## Crystals that contain sodium compared by Debye temperature and longitudinal speed of sound

Here we compare 13 crystals that contain sodium. We calculate their Debye temperature and longitudinal speed of sound with PET-OMat-S, using UPET.

| crystal | structure | elastic Debye temperature (K) | longitudinal speed of sound (km/s) |
|---|---|---|---|
| CsKNaAlH6 | F-43m | 346 | 4.4 |
| NaLi2P | Heusler | 504 | 6.4 |
| Na4Li8HgPb3 | Pm-3m | 203 | 2.9 |
| NaFeSb2O6 | R3 | 362 | 4.3 |
| Na2NiCl4 | Pbam | 273 | 4.2 |
| NaSbTe2 | R-3m | 180 | 3.1 |
| NaLiTaO2 | P3m1 | 328 | 4.4 |
| NaMnO2 | C2/m | 577 | 6.5 |
| Na2CoSiO4 | C2/m | 684 | 7.5 |
| Na6ZnSe2S2 | Cmc2_1 | 244 | 4.0 |
| NaMnFeO4 | Imma | 492 | 6.7 |
| NaHgBr2 | R-3m | 127 | 2.4 |
| NaScZn4As4 | P2/m | 312 | 4.5 |

We find the highest longitudinal speed of sound for Na2CoSiO4, at 7.5 km/s, and the lowest longitudinal speed of sound for NaHgBr2, at 2.4 km/s. Crystals with a higher longitudinal speed of sound mostly have a higher Debye temperature as well. Compare NaScZn4As4 and NaFeSb2O6. The longitudinal speed of sound of NaScZn4As4 is higher, 4.5 km/s against 4.3 km/s, but its Debye temperature is lower: 312 K against 362 K. The 5 crystals that contain oxygen have a mean longitudinal speed of sound of 5.9 km/s, while the others average 4.0 km/s.